**Results for crystals of three elements: formation energy, minimum optical phonon frequency and maximum zone-centre phonon frequency without LO shift**

For 6 crystals of three elements, the formation energy, minimum optical phonon frequency and maximum zone-centre phonon frequency without LO shift were calculated with r2SCAN in VASP. The values are collected in the following table.

```
crystal                    formation energy (eV/atom)  min. optical phonon at Γ (cm⁻¹)  max. phonon at Γ, no LO shift (cm⁻¹)
VAlFe2 (Heusler)                              −0.2833                              257                                 393.8
Ru2SiAs (Heusler)                             −0.1926                              155                                 261.6
SrGaSn (P6_3/mmc)                             −0.6380                               36                                 199.1
TiSiO4 (F-43m)                                −3.1084                              −38                                1097.5
ScH2F (P4/mmm)                                −1.5959                             −125                                1493.2
ScGaO3 (cubic perovskite)                     −2.3353                             −293                                 818.6
```

The formation energy ranges from −3.1084 eV/atom for TiSiO4 to −0.1926 eV/atom for Ru2SiAs. A crystal with a higher minimum optical phonon frequency usually also has a higher formation energy, with some exceptions. The comparison of VAlFe2 with Ru2SiAs departs from the trend: the minimum optical phonon frequency is 257 cm⁻¹ for VAlFe2 and 155 cm⁻¹ for Ru2SiAs, but the formation energy is −0.2833 eV/atom and −0.1926 eV/atom, so VAlFe2 has the lower value.

Following common practice, the table gives imaginary phonon frequencies as negative numbers, and their presence means the structure is not stable in this form.